Calculations with PET-OMat-S in UPET 0.3.1 give the Poisson's ratio and elastic constant C44 of 15 crystals of two elements, collected in the table below.

<table>
<tr><th>crystal</th><th>structure</th><th>Poisson's ratio</th><th>C44 (GPa)</th></tr>
<tr><td>Ti2Ni</td><td>antifluorite</td><td>0.4560</td><td>4.62</td></tr>
<tr><td>SnO2</td><td>fluorite</td><td>0.3841</td><td>4.67</td></tr>
<tr><td>Co2As</td><td>P4/nmm</td><td>0.3708</td><td>18.48</td></tr>
<tr><td>TaSe4</td><td>P4/mcc</td><td>0.2400</td><td>26.63</td></tr>
<tr><td>MgS</td><td>zinc blende</td><td>0.3415</td><td>28.43</td></tr>
<tr><td>Na2O</td><td>Pn-3m</td><td>0.2350</td><td>29.48</td></tr>
<tr><td>ScAg</td><td>CsCl type</td><td>0.3641</td><td>40.80</td></tr>
<tr><td>ZnS</td><td>zinc blende</td><td>0.2921</td><td>46.44</td></tr>
<tr><td>LuCo5</td><td>P6/mmm</td><td>0.3127</td><td>51.13</td></tr>
<tr><td>Co3Pd</td><td>P-6m2</td><td>0.3011</td><td>69.56</td></tr>
<tr><td>Co3C</td><td>R-3c</td><td>0.3357</td><td>83.85</td></tr>
<tr><td>HfSe</td><td>NiAs type</td><td>0.2155</td><td>128.34</td></tr>
<tr><td>FeSi</td><td>P2_13</td><td>0.2385</td><td>150.52</td></tr>
<tr><td>ScN</td><td>rock salt</td><td>0.1919</td><td>163.00</td></tr>
<tr><td>GeC3</td><td>P-4m2</td><td>0.1729</td><td>228.26</td></tr>
</table>

Where the Poisson's ratio is higher, the elastic constant C44 is mostly lower. Co3C and Na2O go against this tendency. Co3C has the higher Poisson's ratio (0.3357 against 0.2350), yet its elastic constant C44 is higher than that of Na2O: 83.85 GPa compared with 29.48 GPa. Although Na2O and FeSi share nearly the same Poisson's ratio (0.2350 and 0.2385), they differ clearly in elastic constant C44, with 29.48 GPa and 150.52 GPa. GeC3 tops the list for elastic constant C44 with 228.26 GPa, while Ti2Ni comes last with 4.62 GPa.